Computed lattice parameter c, density and mean nearest-neighbour distance of selected crystals of space group P2_1 that contain nitrogen

For 10 crystals of space group P2_1 that contain nitrogen, the table reports the lattice parameter c, density and mean nearest-neighbour distance, computed at the PET-OMat-S level in UPET.

| crystal | c (Å) | density (g/cm³) | mean nearest-neighbour distance (Å) |
|---|---|---|---|
| TiSiN2O | 5.7123 | 2.8 | 1.72 |
| SiGeN2O | 5.4216 | 3.7 | 1.71 |
| Al2GaPN2 | 5.8598 | 3.7 | 2.00 |
| Mg2SiGeN4 | 6.5854 | 3.7 | 1.86 |
| Al2GaAsN2 | 5.9495 | 4.4 | 2.02 |
| Zn2SiGeN4 | 6.4079 | 5.4 | 1.86 |
| AlGaInN3 | 5.7228 | 5.6 | 1.96 |
| GaFe2N | 4.4075 | 7.4 | 1.99 |
| ZrHfTi2N2 | 6.3507 | 7.7 | 2.15 |
| HfNbNO3 | 5.3427 | 8.0 | 2.03 |

These data do not suggest a clear dependence of the lattice parameter c on the density. The lattice parameter c ranges from 4.4075 Å for GaFe2N to 6.5854 Å for Mg2SiGeN4.